Crystals that contain phosphorus compared by minimum direct gap and volume per atom

We calculated the minimum direct gap and volume per atom of 13 crystals that contain phosphorus with MS2 in GPAW, and the results are listed below. We did not calculate the mean atomic mass. It is simply worked out from the chemical formula.

```
crystal        structure  minimum direct gap (eV)  mean atomic mass (u)  volume per atom (Å³)
GaAlP2               R3m                     2.37                    40                 20.62
AlInP2              P3m1                     2.06                    51                 22.99
Ga2AsP              P3m1                     1.26                    61                 21.82
BP                  R-3m                     2.90                    21                 11.64
Al2AsP              P3m1                     2.52                    40                 21.71
AlIn3P4            P-43m                     1.71                    62                 24.18
In3BP4             P-43m                     1.14                    60                 21.34
Ga2InAsP2           P3m1                     0.61                    65                 23.04
Al2GaInAs3P           Pm                     1.52                    62                 23.48
AlP          zinc blende                     4.07                    29                 20.52
GaAlP2             I-42d                     1.98                    40                 20.61
NaBeP           P6_3/mmc                     2.35                    21                 16.94
B4Sb2AsP           I-42m                     1.05                    49                 15.02
```

No crystal here goes above the volume per atom of AlIn3P4, which is 24.18 Å³, or below that of BP, which is 11.64 Å³. The volume per atom and the mean atomic mass mostly go up together in this table: a larger volume per atom usually comes with a higher mean atomic mass.

Not all crystals follow this pattern. The volume per atom is larger for GaAlP2 (R3m) (20.62 Å³) than for B4Sb2AsP (15.02 Å³), whereas the mean atomic mass of GaAlP2 (R3m) (40 u) is lower than that of B4Sb2AsP (49 u). With volume per atom values of 21.71 Å³ and 21.34 Å³, Al2AsP and In3BP4 are hard to tell apart, but their mean atomic mass of 40 u and 60 u sets them clearly apart.